# Crystals that contain sulfur: effective hole mass, volume per atom and effective electron mass

I ran r2SCAN+D4 calculations in VASP 6.6.1 on 11 crystals that contain sulfur, and the table below collects their effective hole mass, volume per atom and effective electron mass. Unlike the other columns, the mean atomic mass follows from the formula alone.

| crystal | hole mass (mₑ) | mean atomic mass (u) | volume per atom (Å³) | electron mass (mₑ) |
|---|---|---|---|---|
| La2Te2S (R-3m) | 1.306 | 113.02 | 35.88 | 0.606 |
| Si2Te3S (Cm) | 1.431 | 78.50 | 33.51 | 0.555 |
| Bi4Te4SeS (P2/m) | 0.233 | 145.74 | 32.70 | 0.112 |
| SiTeS (Ima2) | 1.001 | 62.58 | 30.84 | 0.546 |
| In4TeSeS2 (P3m1) | 0.321 | 91.25 | 29.68 | 0.132 |
| Hg3Bi2S2Cl8 (C2/m) | 1.598 | 91.16 | 26.73 | 1.419 |
| Al4TeSeS2 (P3m1) | 0.312 | 47.33 | 24.88 | 0.496 |
| GaInS2 (P6_3mc) | 0.408 | 62.17 | 23.97 | 0.201 |
| Zn3Bi2S2Cl8 (C2/m) | 1.557 | 64.12 | 23.73 | 0.776 |
| Zn4CdSe2S3 (R3m) | 0.409 | 62.81 | 21.70 | 0.167 |
| MgZn3S4 (P3m1) | 0.539 | 43.59 | 20.09 | 0.211 |

Of all entries, Hg3Bi2S2Cl8 shows the largest effective electron mass, 1.419 mₑ. At the other end is Bi4Te4SeS, with 0.112 mₑ. On the whole, the effective hole mass follows the effective electron mass: a larger effective electron mass mostly comes with a larger effective hole mass. I note an exception in Al4TeSeS2 and Zn4CdSe2S3. The effective electron mass is 0.496 mₑ for Al4TeSeS2 and 0.167 mₑ for Zn4CdSe2S3, and the effective hole mass is 0.312 mₑ and 0.409 mₑ, so the effective hole mass of Al4TeSeS2 is smaller. Averaged over the 3 crystals that contain bismuth, the effective electron mass is 0.769 mₑ, against 0.364 mₑ for the rest.